# Calculated values of density, formation energy and maximum zone-centre phonon frequency without LO shift for crystals of three elements

Using UPET, PET-OMAD-S calculations were carried out for 18 crystals of three elements. The table holds their calculated density, formation energy and maximum zone-centre phonon frequency without LO shift. The mean atomic mass column followed directly from each formula and was not calculated.

| crystal | structure | density (g/cm³) | formation energy (eV/atom) | max. phonon at Γ, no LO shift (cm⁻¹) | mean atomic mass (u) |
|---|---|---|---|---|---|
| MgSiN2 | R3m | 3.067 | −0.954 | 1028.86 | 20 |
| Si5GeC4 | P3m1 | 3.504 | −0.031 | 871.65 | 26 |
| ZrSiC2 | Pm | 4.794 | −0.118 | 844.74 | 36 |
| ScNbB4 | P6/mmm | 5.362 | −0.918 | 785.84 | 30 |
| Ta3NbC4 | C2/m | 12.944 | −0.678 | 694.55 | 85 |
| Ta3Nb5N8 | Imm2 | 11.125 | −1.324 | 664.40 | 70 |
| Ta2Nb4C3 | P-3m1 | 10.326 | −0.581 | 642.91 | 86 |
| Ba5As3H | P6_3/mcm | 5.380 | −1.005 | 587.66 | 101 |
| Hf3Ta2N5 | C2/m | 14.635 | −1.607 | 584.79 | 97 |
| Hf2VN3 | P-3m1 | 11.947 | −1.648 | 576.84 | 75 |
| Ti3Ta3Si4 | Amm2 | 8.804 | −0.799 | 477.37 | 80 |
| TaNbSi | P3m1 | 9.681 | −0.053 | 456.90 | 101 |
| Zn3In2Pt3 | Pmm2 | 12.994 | −0.323 | 217.84 | 126 |
| YCu2Sn | Heusler | 7.954 | −0.410 | 186.59 | 84 |
| CdSnSb2 | R3m | 5.752 | 0.039 | 186.10 | 119 |
| ZrHfAu4 | C2/m | 16.204 | −0.628 | 183.19 | 176 |
| CaHg2Sb2 | P-3m1 | 8.097 | −0.335 | 145.39 | 137 |
| CdPb2Te3 | P-3m1 | 8.085 | −0.335 | 115.10 | 152 |

Crystals with a higher maximum zone-centre phonon frequency without LO shift mostly had a lower mean atomic mass. Against this, Ba5As3H had a higher maximum zone-centre phonon frequency without LO shift than YCu2Sn (587.66 cm⁻¹ and 186.59 cm⁻¹), while its mean atomic mass was higher (101 u and 84 u). Across the table, the maximum zone-centre phonon frequency without LO shift ranged from 115.10 cm⁻¹ for CdPb2Te3 to 1028.86 cm⁻¹ for MgSiN2. The mean maximum zone-centre phonon frequency without LO shift was 763.46 cm⁻¹ for the 4 crystals that contain carbon and 442.63 cm⁻¹ for all other entries. For YCu2Sn the maximum zone-centre phonon frequency without LO shift was 186.59 cm⁻¹ and the mean atomic mass 84 u. For ZrHfAu4 the maximum zone-centre phonon frequency without LO shift was close, at 183.19 cm⁻¹, but the mean atomic mass was 176 u.